All values in the following table come from r2SCAN+rVV10 calculations in the unnamed code and give the change in volume per atom, distance to the site's neighbours, density of states near the Fermi level and substitution energy of 11 point defects in crystals that contain nitrogen.

```
crystal  crystal structure                      defect  change in volume (%)  mean distance to neighbours (Å)  DOS within 0.4 eV of the Fermi level (states/eV per atom)  substitution energy (eV)
HfTi7N4               Amm2   S-doped, cell of 24 atoms                  4.23                            2.268                                                      0.472                       1.8
NbMoN2               P-6m2  Mn-doped, cell of 36 atoms                 -0.04                            2.237                                                      0.361                      -1.8
Sc4InN3           P6_3/mmc  Zr-doped, cell of 48 atoms                  0.14                            2.179                                                      0.250                       0.5
NbN              NiAs type  Ga-doped, cell of 48 atoms                 -0.03                            2.262                                                      0.235                       4.1
WN                 WC type  Se-doped, cell of 36 atoms                  3.92                            2.416                                                      0.478                       4.4
Y4HfN5                I4/m   S-doped, cell of 30 atoms                  3.06                            2.586                                                      0.163                       0.9
Ti2GaN            P6_3/mmc  Al-doped, cell of 32 atoms                  0.18                            2.883                                                      0.409                       0.2
TiW2CN2              P-6m2  Mo-doped, cell of 24 atoms                 -0.08                            2.169                                                      0.233                       0.0
W2N3              P6_3/mmc   S-doped, cell of 40 atoms                  3.02                            2.395                                                      0.315                      -1.7
Ta5NbN6                 Cm  Ru-doped, cell of 24 atoms                  0.70                            2.300                                                      0.218                       4.6
MoN                WC type   W-doped, cell of 36 atoms                  0.09                            2.146                                                      0.543                       0.4
```

On the whole, the change in volume per atom follows the distance to the site's neighbours: where the distance to the site's neighbours is larger, the change in volume per atom tends to be larger too. Al-doped Ti2GaN and S-doped HfTi7N4 break the pattern: Al-doped Ti2GaN has the larger distance to the site's neighbours of the two (2.883 Å versus 2.268 Å), and still its change in volume per atom (0.18 %) is smaller than that of S-doped HfTi7N4 (4.23 %). Al-doped Ti2GaN shows the largest distance to the site's neighbours in this set, 2.883 Å, and W-doped MoN the smallest, 2.146 Å.